Formation energies of crystals of space group C2/m that contain nitrogen

Values for formation energies of 7 crystals of space group C2/m that contain nitrogen come from rVV10 calculations run in VASP 6.6.1. The mean atomic mass is not a computed result, it follows from the formula.

```
crystal,formation energy (eV/atom),mean atomic mass (u)
BSbN2,-0.019,40
InBN2,-0.033,38
InB2N3,-0.383,30
ScB2N3,-1.037,18
AlB2N3,-1.013,15
B4PN3,-0.663,15
AlB3N4,-1.024,14
```

Crystals with a higher formation energy mostly have a higher mean atomic mass too. An exception: AlB2N3 has a higher formation energy than ScB2N3 (−1.013 eV/atom, −1.037 eV/atom), and still its mean atomic mass is lower (15 u, 18 u). BSbN2 tops the table in formation energy with −0.019 eV/atom, while ScB2N3 sits at the bottom with −1.037 eV/atom.